Using SIESTA with optB88-vdW, the density of states near the Fermi level, mean nearest-neighbour distance and density were calculated for 9 crystals that contain platinum, and the table below presents them side by side.

| crystal | structure | DOS within 0.2 eV of the Fermi level (states/eV per atom) | mean nearest-neighbour distance (Å) | density (g/cm³) |
|---|---|---|---|---|
| HgPt3 | Cu3Au type | 1.0 | 2.8845 | 19.22 |
| FePt3 | Cu3Au type | 1.1 | 2.7726 | 17.66 |
| MnPt3 | Cu3Au type | 0.8 | 2.7831 | 17.44 |
| ZnAgPt2 | Pmmm | 0.3 | 2.7363 | 14.85 |
| FePt | P4/mmm | 0.7 | 2.6994 | 14.77 |
| La2Hg3Pt3 | Amm2 | 0.5 | 2.9383 | 13.63 |
| CuAgPt | P3m1 | 0.4 | 2.6839 | 13.35 |
| NiPt3Si3Ge | Pm | 0.3 | 2.4368 | 10.86 |
| LiMgPtSn | F-43m | 0.3 | 2.8244 | 8.26 |

On the whole, the density of states near the Fermi level and the density rise together: where the density of states near the Fermi level is higher, the density is mostly higher too, with some exceptions. La2Hg3Pt3 and ZnAgPt2 run against this tendency. La2Hg3Pt3 has the higher density of states near the Fermi level (0.5 states/eV per atom against 0.3 states/eV per atom), while its density of 13.63 g/cm³ is lower than the 14.85 g/cm³ of ZnAgPt2.